Calculations with PBE in SIESTA give the lattice parameter b, lattice parameter c and density of states near the Fermi level for each of the 8 crystals of space group Cmmm that contain nitrogen in the table.

| crystal | b (Å) | c (Å) | DOS within 0.2 eV of the Fermi level (states/eV per atom) |
|---|---|---|---|
| Zr3HfN4 | 9.19 | 3.2483 | 0.338 |
| Al4As3N | 10.11 | 3.6019 | 0.346 |
| Zr2HfNbN4 | 9.10 | 3.2146 | 0.375 |
| Ti3NbN4 | 8.60 | 3.0412 | 0.441 |
| HfTi3N4 | 8.69 | 3.0797 | 0.441 |
| TiWN | 7.23 | 2.9579 | 0.634 |
| TiMoN | 7.17 | 2.9888 | 0.784 |
| TiCrN | 7.10 | 2.9180 | 0.905 |

Of the crystals in the table, TiCrN has the highest density of states near the Fermi level (0.905 states/eV per atom) and Zr3HfN4 has the lowest density of states near the Fermi level (0.338 states/eV per atom). There is a general trend in the table. When the lattice parameter b is larger, the density of states near the Fermi level is in most cases lower. The trend does not hold for Al4As3N and Zr3HfN4. Although Al4As3N has the larger lattice parameter b, 10.11 Å compared with 9.19 Å, its density of states near the Fermi level of 0.346 states/eV per atom is higher than that of Zr3HfN4, 0.338 states/eV per atom. The 5 crystals that contain titanium have a mean density of states near the Fermi level of 0.641 states/eV per atom. For the others, the mean is 0.353 states/eV per atom. The density of states near the Fermi level drops steadily down the group, as the series TiCrN 0.905 states/eV per atom, TiMoN 0.784 states/eV per atom, TiWN 0.634 states/eV per atom shows.